Table of density and volume per atom for crystals of space group P6_3/mmc that contain carbon

The density and volume per atom shown for these 15 crystals of space group P6_3/mmc that contain carbon come from PBE calculations run in the unnamed code. No calculation is needed for the mean atomic mass, which the formula fixes.

```
crystal  mean atomic mass (u)  density (g/cm³)  volume per atom (Å³)
Ti3SiC2                 32.62              4.5                 12.08
Ti4AlC3                 31.81              4.4                 12.12
SiC2                    17.37              3.4                  8.42
SnC2                    47.58              4.1                 19.16
ZrC3                    31.81              4.5                 11.65
ZrC                     51.62              6.4                 13.48
WC3                     54.97              9.9                  9.25
SbC2                    48.59              6.2                 13.12
WC                      97.93             15.4                 10.57
Si3C2                   21.66              3.4                 10.46
KC                      25.55              1.3                 33.34
RuSnC2                  60.95              8.0                 12.58
W2C3                    80.74             13.8                  9.71
Y2RhC3                  52.79              6.1                 14.34
ScC2                    22.99              4.2                  9.08
```

The highest density is found for WC and the lowest for KC, with 15.4 g/cm³ and 1.3 g/cm³. A higher density mostly goes with a higher mean atomic mass.

ZrC3 has a higher density than SnC2 (4.5 g/cm³ against 4.1 g/cm³). Its mean atomic mass, at 31.81 u, is nevertheless lower than the 47.58 u of SnC2. Despite heavier atoms, SnC2 has the lower density of the two. Its atoms take up more room, 19.16 Å³ per atom compared with 11.65 Å³ for ZrC3, and density is mean atomic mass over volume per atom. Averaged over the 3 crystals that contain tungsten, the density is 13.0 g/cm³, against 4.7 g/cm³ for the rest.